Crystals of the WC type: lattice parameter c and mean nearest-neighbour distance

Calculations with SCAN in VASP 6.6.1 gave the lattice parameter c and mean nearest-neighbour distance of 14 crystals of the WC type. The table below shows the results. The mean atomic mass comes from the formula alone, not from the calculations.

| crystal | c (Å) | mean nearest-neighbour distance (Å) | mean atomic mass (u) |
|---|---|---|---|
| WC | 2.83 | 2.19 | 97.93 |
| MoC | 2.82 | 2.19 | 53.98 |
| TiC | 2.68 | 2.21 | 29.94 |
| NbN | 2.87 | 2.23 | 53.46 |
| TaC | 2.85 | 2.26 | 96.48 |
| NbC | 2.88 | 2.28 | 52.46 |
| FeRu | 3.99 | 2.49 | 78.46 |
| TaP | 3.30 | 2.52 | 105.96 |
| MoAs | 3.31 | 2.53 | 85.44 |
| CuRh | 4.26 | 2.61 | 83.23 |
| CoAg | 4.57 | 2.68 | 83.40 |
| AgIr | 4.83 | 2.69 | 150.05 |
| HfTe | 3.83 | 2.87 | 153.05 |
| YSc | 5.42 | 3.38 | 66.93 |

Crystals with a larger lattice parameter c mostly have a larger mean nearest-neighbour distance as well. FeRu goes against this tendency when set beside MoAs. Its lattice parameter c is larger (3.99 Å against 3.31 Å). Its mean nearest-neighbour distance is smaller (2.49 Å against 2.53 Å). YSc has the largest lattice parameter c in the table (5.42 Å). The smallest belongs to TiC (2.68 Å). Averaged over the 5 crystals that contain carbon, the lattice parameter c is 2.81 Å. Averaged over the others, it is 4.04 Å.